Listed here are the density of states near the Fermi level and maximum atomic spin moment of 12 films that contain cobalt. All values were obtained from LDA calculations run in SIESTA.

| crystal | crystal structure | film | DOS within 0.2 eV of the Fermi level (states/eV per atom) | max. spin moment of an atom (μB) |
|---|---|---|---|---|
| HfCo2Ni2W(100) | – | 8 Å, Co at the surface | 1.0 | 0.004 |
| CdCoIrSi(110) | P4mm | 8.0 Å | 0.8 | 0.463 |
| Ga6Co4Cu5(110) | – | 10 Å, Co at the surface | 0.9 | 1.449 |
| Co3Cu2(0001) | – | 10 Å, Cu at the surface | 0.9 | 1.526 |
| CoNi2(0001) | CdI2 type | 12.0 Å | 1.3 | 1.581 |
| CoCu(11-20) | WC type | 8.6 Å | 1.1 | 1.714 |
| FeCoNi(100) | C2/m | 17.8 Å | 1.4 | 1.871 |
| CoNi(11-20) | WC type | 3.7 Å | 1.7 | 1.881 |
| CoNi2Pd3(100) | C2/m | 19.2 Å | 1.3 | 1.911 |
| FeCo(010) | – | 12 Å, Fe at the surface | 1.1 | 2.735 |
| Fe4Co(001) | I4/mmm | 14.1 Å | 1.1 | 2.897 |
| MnCoNi2(110) | Pmmm | 3.9 Å | 1.6 | 3.169 |

The smallest maximum atomic spin moment is obtained for HfCo2Ni2W(100) (0.004 μB) and the largest maximum atomic spin moment for MnCoNi2(110) (3.169 μB). Where a crystal has a larger maximum atomic spin moment than another, its density of states near the Fermi level is in most cases higher as well. Exceptions exist, such as Fe4Co(001) compared with FeCoNi(100). The maximum atomic spin moment of Fe4Co(001) (2.897 μB) is larger than that of FeCoNi(100) (1.871 μB), but its density of states near the Fermi level (1.1 states/eV per atom) is lower than 1.4 states/eV per atom. When only the 3 crystals that contain iron are considered, the mean maximum atomic spin moment is 2.501 μB. The rest average 1.522 μB.